**Calculated elastic constant C11 and volume per atom of crystals that contain scandium**

This table contains elastic constant C11 and volume per atom of 9 crystals that contain scandium. The values come from PET-OMAD-S calculations run in UPET.

| crystal | C11 (GPa) | volume per atom (Å³) |
|---|---|---|
| ScTi6V (P-6m2) | 170 | 16.823 |
| ScBN2 (P4/mmm) | 542 | 9.120 |
| ScGaAsP (R3m) | 89 | 24.096 |
| Y3Sc2GaN6 (P3m1) | 326 | 12.391 |
| ScInN2 (P4/nmm) | 355 | 11.872 |
| Mg4Sc (I4/m) | 62 | 22.624 |
| Sc3In2N5 (R-3m) | 376 | 11.705 |
| ScS (rock salt) | 268 | 17.023 |
| Sc2CuAgS4 (I-42m) | 87 | 21.582 |

ScBN2 has the highest elastic constant C11, at 542 GPa. Mg4Sc has the lowest, at 62 GPa. Elastic constant C11 and volume per atom tend to move in opposite directions here. Crystals with a higher elastic constant C11 mostly show a smaller volume per atom.

ScGaAsP and Mg4Sc do not follow this tendency. ScGaAsP has the higher elastic constant C11 (89 GPa against 62 GPa), but its volume per atom is larger (24.096 Å³ against 22.624 Å³). Separating the 4 crystals that contain nitrogen from the others gives mean elastic constants C11 of 400 GPa and 135 GPa, respectively.